## Results for maximum gap near the Fermi level and maximum shift of a host atom of hydrogen interstitials

The following table gives the calculated maximum gap near the Fermi level and maximum shift of a host atom of 14 hydrogen interstitials. The calculations were carried out with PBE in VASP 6.6.1.

| crystal | crystal structure | defect | max. gap near the Fermi level (eV) | max. shift of a host atom (Å) |
|---|---|---|---|---|
| Cs2NaYF6 | Fm-3m | H interstitial, cell of 31 atoms | 6.3 | 1.06 |
| BaZrO3 | I4/mcm | H interstitial, cell of 31 atoms | 3.3 | 0.35 |
| Si3Ge3N8 | P31c | H interstitial, cell of 29 atoms | 3.1 | 0.09 |
| Si2CO6 | C2 | H interstitial, cell of 37 atoms | 3.0 | 0.98 |
| HfSi2SnO8 | I-4m2 | H interstitial, cell of 37 atoms | 2.6 | 0.44 |
| Ga2O3 | R-3c | H interstitial, cell of 41 atoms | 2.3 | 0.24 |
| TiSi3O8 | C2/m | H interstitial, cell of 37 atoms | 2.0 | 0.18 |
| ScAlInN3 | P3m1 | H interstitial, cell of 25 atoms | 1.7 | 0.23 |
| MgZnO2 | P3m1 | H interstitial, cell of 37 atoms | 1.5 | 0.77 |
| SiC | P6_3mc | H interstitial, +1.2% biaxial strain in the (0001) plane, cell of 33 atoms | 1.4 | 0.14 |
| Al4InAs2P3 | Cm | H interstitial, cell of 31 atoms | 0.8 | 1.06 |
| Mg3Zn2CdO6 | P3m1 | H interstitial, cell of 37 atoms | 0.6 | 0.39 |
| K2PdC2 | P-3m1 | H interstitial, cell of 31 atoms | 0.2 | 0.23 |
| CaGa2P2 | P6_3/mmc | H interstitial, cell of 31 atoms | 0.2 | 0.25 |

The maximum shift of a host atom and the maximum gap near the Fermi level do not appear to be related in any clear way for the crystals listed here.